For 14 crystals of three elements, we report the mean nearest-neighbour distance and density as obtained from calculations with PET-OMat-S, run in UPET. The mean atomic mass in the table is not a result of the calculations but follows directly from the chemical formula.

| crystal | mean nearest-neighbour distance (Å) | mean atomic mass (u) | density (g/cm³) |
|---|---|---|---|
| TaFe2B4 (Immm) | 1.942 | 48.0 | 9.282 |
| InAlN2 (Pmc2_1) | 1.974 | 42.5 | 5.385 |
| Ga2CuO4 (spinel) | 2.003 | 38.1 | 5.889 |
| Mg3NiO4 (Pm-3m) | 2.123 | 24.5 | 4.241 |
| Al8Si3C3 (Cm) | 2.152 | 24.0 | 2.501 |
| NaSbN2 (R-3m) | 2.268 | 43.2 | 5.563 |
| Zr2TaC (P6_3/mmc) | 2.497 | 93.9 | 9.040 |
| CdHgS2 (Pmm2) | 2.579 | 94.3 | 5.896 |
| Ni3Au2Sn2 (C2/m) | 2.583 | 115.3 | 11.033 |
| Ti2MnOs (Heusler) | 2.638 | 85.2 | 10.013 |
| Hg5Se4S (R3m) | 2.678 | 135.1 | 7.468 |
| Li6ScPb (R-3m) | 2.797 | 36.7 | 3.087 |
| TiTaAg2 (P2/m) | 2.845 | 111.1 | 10.546 |
| Ba3AsN (Pm-3m) | 2.971 | 100.2 | 5.036 |

As a rule, though not without exceptions, the crystals whose mean atomic mass is higher are also those whose density is higher. An example that runs the other way is Ba3AsN, whose mean atomic mass of 100.2 u is higher than the 48.0 u of TaFe2B4, while its density, 5.036 g/cm³, is lower than the 9.282 g/cm³ found for TaFe2B4. The lower density of Ba3AsN despite its heavier atoms comes down to the space they occupy. Each atom of Ba3AsN has 33.03 Å³ of volume, compared with 8.58 Å³ for TaFe2B4, and because density is mean atomic mass over volume per atom, the extra room outweighs the extra mass. Another case of this kind involves Hg5Se4S and Ti2MnOs. With 135.1 u, the mean atomic mass of Hg5Se4S is higher than the 85.2 u found for Ti2MnOs, and yet the density of Hg5Se4S (7.468 g/cm³) is lower than that of Ti2MnOs (10.013 g/cm³). Even with heavier atoms, Hg5Se4S ends up less dense than Ti2MnOs, because its volume per atom of 30.04 Å³ exceeds the 14.13 Å³ of Ti2MnOs by enough to compensate. Since density is simply mean atomic mass over volume per atom, nothing else is needed to explain this. For the 3 crystals that contain tantalum, the mean density comes to 9.623 g/cm³, against 6.010 g/cm³ for the other entries. The density is highest for Ni3Au2Sn2, with 11.033 g/cm³, and lowest for Al8Si3C3, with 2.501 g/cm³.